# Computed band gap, density and volume per atom in crystals that contain potassium

The following table gives the band gap, density and volume per atom of 7 crystals that contain potassium. Every value in it was calculated with PBEsol in VASP.

| crystal | structure | band gap (eV) | density (g/cm³) | volume per atom (Å³) |
|---|---|---|---|---|
| K4BrF3 | Pm-3m | 5.040 | 2.49 | 24.495 |
| KTaO3 | Cmcm | 4.113 | 4.49 | 19.848 |
| KC | Immm | 3.215 | 1.66 | 25.609 |
| K2GePbO4 | C2 | 2.794 | 4.99 | 17.560 |
| K2Te | Pnma | 1.891 | 2.87 | 39.733 |
| KGa9Co2 | P6/mmm | 0.000 | 6.39 | 16.976 |
| RbKAu2 | Heusler | 0.000 | 6.97 | 30.887 |

At one end of the range in density stands RbKAu2 with 6.97 g/cm³, at the other KC with 1.66 g/cm³. On the whole, crystals with a higher density have a smaller band gap, though the rule is not strict. Compare K4BrF3 and KC. The density is 2.49 g/cm³ for K4BrF3 and 1.66 g/cm³ for KC, the band gap 5.040 eV and 3.215 eV. Here the crystal with the higher density has the larger band gap, contrary to the trend.